## Comparing minimum optical phonon frequency and shear modulus across crystals that contain lead

The minimum optical phonon frequency and shear modulus shown below were not measured but calculated, with MACE-MPA-0+D3(BJ) in MACE 0.3.16, for 6 crystals that contain lead.

```
crystal,structure,min. optical phonon at Γ (cm⁻¹),shear modulus (GPa)
Sr2HfPbO6,Fm-3m,-192.4,77.2
Sr2TiPbO6,Fm-3m,-174.0,72.5
ScTaPb2O6,P2_1/c,-27.5,65.3
CdPbI4,P2/m,32.9,7.3
TiPbBi2O6,R3,69.5,14.6
CaPbO3,R-3,93.9,45.9
```

In most cases, the crystal with the higher minimum optical phonon frequency of a pair is also the one whose shear modulus is lower, so one property tends to fall as the other rises. The comparison of CaPbO3 with CdPbI4 goes against the trend. Although CaPbO3 has the higher minimum optical phonon frequency of the two, 93.9 cm⁻¹ rather than 32.9 cm⁻¹, its shear modulus is higher: 45.9 GPa against 7.3 GPa. Reading down the column, we find that the minimum optical phonon frequency is highest for CaPbO3, at 93.9 cm⁻¹, and lowest for Sr2HfPbO6, at −192.4 cm⁻¹.

Before moving on, check the sign of every phonon frequency in the table. A negative entry is the usual way of writing an imaginary frequency, and such a frequency means the structure is not stable in this form.